### Calculated mean nearest-neighbour distance and density of crystals that contain sodium

Calculations with PET-MAD-S 1.6, run in UPET, supplied the mean nearest-neighbour distance and density of the 6 crystals that contain sodium collected in the table below. One column stands apart: the mean atomic mass is read off the formula, not obtained from the calculations.

```
crystal              mean nearest-neighbour distance (Å)  density (g/cm³)  mean atomic mass (u)
NaInH4 (R-3m)                                       2.05            3.506                  23.6
NaLaZr2O6 (Imm2)                                    2.15            5.428                  44.0
NaBiO3 (R-3)                                        2.15            6.506                  56.0
NaScAg2AsP (P321)                                   2.68            5.680                  64.9
Na2HgSnTe2S2 (Fmm2)                                 2.61            4.386                  85.6
Na2CuAgI4 (P-42m)                                   2.76            4.110                  90.6
```

NaInH4 has the smallest mean nearest-neighbour distance in the table (2.05 Å), and Na2CuAgI4 the largest (2.76 Å). There is a general trend linking the two properties. Crystals whose mean nearest-neighbour distance is larger mostly have a mean atomic mass that is higher too. Not every crystal follows suit. Although NaScAg2AsP exceeds Na2HgSnTe2S2 in mean nearest-neighbour distance, with 2.68 Å against 2.61 Å, its mean atomic mass of 64.9 u is lower than that of Na2HgSnTe2S2, which is 85.6 u.

It is worth keeping in mind that such calculations do not reveal whether every one of these crystals can be synthesised. Some are known only as theoretical structures.